Crystals that contain oxygen: volume per atom, static permittivity and bulk modulus

This table covers 7 crystals that contain oxygen. For each crystal it gives the volume per atom, static permittivity and bulk modulus. The values come from calculations with PBE, run in VASP.

| crystal | volume per atom (Å³) | static relative permittivity | bulk modulus (GPa) |
|---|---|---|---|
| Al3BiO6 (R3) | 10.30 | 22 | 173 |
| RbNaH2O2 (Pm) | 17.20 | 12 | 13 |
| ScInO3 (P6_3/mmc) | 13.23 | 17 | 152 |
| Li2BiAsO6 (R3) | 11.53 | 14 | 61 |
| HfGeN2O (Cc) | 17.47 | 7 | 91 |
| Sr2HfGeO6 (Fm-3m) | 12.65 | 31 | 167 |
| Sc2AlInO6 (R3) | 11.35 | 17 | 174 |

Sc2AlInO6 has the highest bulk modulus in the table, at 174 GPa. RbNaH2O2 has the lowest, at 13 GPa. As a rule, a higher bulk modulus goes with a higher static permittivity in this table. Sc2AlInO6 and Sr2HfGeO6 go against this tendency. The bulk modulus of Sc2AlInO6 is higher, at 174 GPa against 167 GPa. Yet its static permittivity is lower, at 17 against 31.